### Calculated values of density, elastic constant C33 and shear modulus for crystals that contain ruthenium

For 15 crystals that contain ruthenium, the table gives the density, elastic constant C33 and shear modulus as we calculate them with PET-OMat-S, using UPET.

| crystal | structure | density (g/cm³) | C33 (GPa) | shear modulus (GPa) |
|---|---|---|---|---|
| Ni2PdRuSi8 | P4/mmm | 5.276 | 175.59 | 30 |
| Ta2CoRu | P4/mmm | 14.175 | 243.95 | 44 |
| Ru2O3 | R-3c | 7.755 | 227.63 | 54 |
| NaRu3Si2 | P6/mmm | 6.542 | 269.06 | 54 |
| CoRuO3 | R3c | 6.552 | 227.68 | 56 |
| HfTiRu4Si4 | P4/mmm | 8.022 | 287.80 | 59 |
| HfTaRu4Si4 | P4/mmm | 9.529 | 318.05 | 65 |
| Ta2NbRu3 | P4/mmm | 12.973 | 303.10 | 72 |
| NiRu3Si4 | R3 | 7.727 | 349.59 | 84 |
| Mg2Ni4RhRuC2 | I4/mmm | 7.193 | 426.95 | 85 |
| AgRu3 | I4/mmm | 11.714 | 340.94 | 100 |
| RuMo | P4/mmm | 11.046 | 358.94 | 103 |
| Ti2NbAlRu4 | R-3m | 8.715 | 339.18 | 110 |
| RhRu3 | P-6m2 | 12.185 | 555.52 | 154 |
| CoIr2Ru2 | R3m | 15.758 | 561.91 | 177 |

Ni2PdRuSi8 gives the lowest elastic constant C33 we find in this table, 175.59 GPa, while CoIr2Ru2 gives the highest elastic constant C33, 561.91 GPa. Sorting the rows by shear modulus shows that the elastic constant C33 mostly grows along with it, so a higher shear modulus tends to mean a higher elastic constant C33. The tendency does not hold for Ti2NbAlRu4 and Mg2Ni4RhRuC2. Although Ti2NbAlRu4 has the higher shear modulus of the two, 110 GPa against 85 GPa, its elastic constant C33 of 339.18 GPa is lower than the 426.95 GPa of Mg2Ni4RhRuC2.